# Surface energy and mean nearest-neighbour distance of films that contain hafnium

This table holds surface energy and mean nearest-neighbour distance for 11 films that contain hafnium, each obtained from PET-OMAD-S calculations run in UPET 0.3.1.

```
crystal           crystal structure    film  surface energy (J/m²)  mean nearest-neighbour distance (Å)
HfSnS4(110)                    Imma   5.2 Å                  0.437                                2.426
HfSiO4(100)                 P-42_1m   6.7 Å                  0.860                                1.702
Hf2TiN3(001)                 I4/mmm  20.2 Å                  1.153                                2.153
HfSn2(0001)                  P6_222  12.8 Å                  1.228                                2.948
HfTi3N4(110)                 P4/mmm   6.5 Å                  1.324                                2.069
Hf2SN2(11-20)              P6_3/mmc   5.4 Å                  1.615                                2.139
Y4HfN5(110)                    I4/m  10.7 Å                  1.744                                2.259
ScHfRu2(110)                 P4/mmm   4.6 Å                  2.110                                2.611
ZrHfN2(100)                    Pmmn   4.7 Å                  2.548                                2.086
Hf2Ti3N5(001)                  Immm  15.3 Å                  2.809                                2.112
HfTaNb2C3(11-20)                R3m   7.9 Å                  3.119                                2.120
```

Mean nearest-neighbour distance and surface energy look unrelated across these entries. Of all entries, HfTaNb2C3(11-20) reaches the highest surface energy (3.119 J/m²), while HfSnS4(110) has the lowest (0.437 J/m²). Hf2TiN3(001): mean nearest-neighbour distance 2.153 Å, surface energy 1.153 J/m². HfTaNb2C3(11-20): mean nearest-neighbour distance 2.120 Å, surface energy 3.119 J/m². Close in mean nearest-neighbour distance, far apart in surface energy.